The table below collects the calculated volume per atom and density of 18 crystals that contain lutetium, obtained with r2SCAN in VASP 6.6.1. Whether every one of these crystals can be made is not something these calculations reveal, and some exist only on paper.

| crystal | volume per atom (Å³) | density (g/cm³) |
|---|---|---|
| LuYGe2O7 (C2) | 13.859 | 5.68 |
| LaLu2ScS6 (Pmn2_1) | 22.883 | 5.27 |
| LuTe (WC type) | 27.756 | 9.05 |
| Lu2ScInN4 (I-4m2) | 12.807 | 9.17 |
| LuScAl2S6 (P2_1/c) | 20.066 | 3.86 |
| LuAlGa2O6 (Cm) | 11.378 | 6.38 |
| LuF3 (P-3m1) | 13.903 | 6.93 |
| LuB6 (Pm-3m) | 9.619 | 5.91 |
| La2Lu2Y2O9 (P3m1) | 14.218 | 7.39 |
| La2LuInO6 (R3) | 15.341 | 7.18 |
| GdLuO3 (P3m1) | 13.498 | 9.35 |
| LuNi2B2C (I4/mmm) | 10.429 | 8.65 |
| LuYAl2O6 (P4/mmm) | 9.807 | 7.01 |
| LuFe2BiO6 (P4/mmm) | 11.144 | 8.82 |
| LuCoCuP2 (I-4m2) | 13.693 | 8.72 |
| LuCdGe (P6_3mc) | 21.087 | 9.45 |
| LuYSi2O7 (C2/m) | 12.819 | 5.09 |
| Lu2ZrS2N2 (P-6m2) | 17.939 | 7.05 |

Judging from this table, the volume per atom says little about the density. The density of a crystal is the mean atomic mass over the volume per atom, and for masses in u and volumes in Å³ a factor of 1.6605 converts the result to g/cm³. Across the table, the volume per atom is largest for LuTe (27.756 Å³) and smallest for LuB6 (9.619 Å³).